### Density and lattice parameter a across crystals with the zinc-blende structure

I ran SG4 calculations in VASP for 8 crystals with the zinc-blende structure, and the table collects their density and lattice parameter a. The mean atomic mass is not a calculated result. It follows from the formula.

| crystal | mean atomic mass (u) | density (g/cm³) | a (Å) |
|---|---|---|---|
| AlAs | 50.95 | 3.721 | 5.666 |
| GaAs | 72.32 | 5.325 | 5.651 |
| InAs | 94.87 | 5.596 | 6.084 |
| InSb | 118.29 | 5.683 | 6.515 |
| ZnTe | 96.49 | 5.751 | 6.063 |
| HgS | 116.33 | 7.575 | 5.887 |
| HgTe | 164.09 | 7.884 | 6.515 |
| HgSe | 139.78 | 8.001 | 6.145 |

In the series HgS 5.887 Å, HgSe 6.145 Å, HgTe 6.515 Å, only one element changes, moving down its group, and the lattice parameter a goes up every time. Sorting by mean atomic mass puts the crystals roughly, but not exactly, in order of rising lattice parameter a. One exception is HgS: its mean atomic mass is higher than that of InAs (116.33 u against 94.87 u), yet its lattice parameter a is smaller (5.887 Å against 6.084 Å). For the crystals that contain arsenic, 3 in all, the lattice parameter a averages 5.800 Å. For the remaining ones it averages 6.225 Å.